# Shear modulus and elastic constant C13 for crystals of space group P-3m1

We calculated the shear modulus and elastic constant C13 of 10 crystals of space group P-3m1 at the MACE-MPA-0+D3(BJ) level with MACE 0.3.16. The values are listed in the table below.

| crystal | shear modulus (GPa) | C13 (GPa) |
|---|---|---|
| Cd3H4O5 | 13 | 9.63 |
| GeSn4Se10 | 15 | 10.55 |
| Hf2Se3S | 29 | 10.58 |
| Mg2In2Te2S3 | 16 | 13.23 |
| ZrTi2S6 | 25 | 13.99 |
| TiSn4S10 | 26 | 14.89 |
| ZnH2O2 | 37 | 33.23 |
| YSc2N3 | 152 | 89.20 |
| K3TaSb2O9 | 111 | 93.35 |
| Al2GaInO6 | 92 | 125.14 |

- In most cases, a crystal whose shear modulus is higher also has an elastic constant C13 that is higher.
- The trend does not hold for Hf2Se3S and ZrTi2S6. The shear modulus is higher for Hf2Se3S (29 GPa) than for ZrTi2S6 (25 GPa), but the elastic constant C13 of Hf2Se3S, 10.58 GPa, is lower than the 13.99 GPa of ZrTi2S6.
- Taking the 4 entries that contain sulfur separately, we obtain a mean shear modulus of 24 GPa, against 70 GPa for the rest of the table.
- The values of shear modulus span the interval between 13 GPa, for Cd3H4O5, and 152 GPa, for YSc2N3.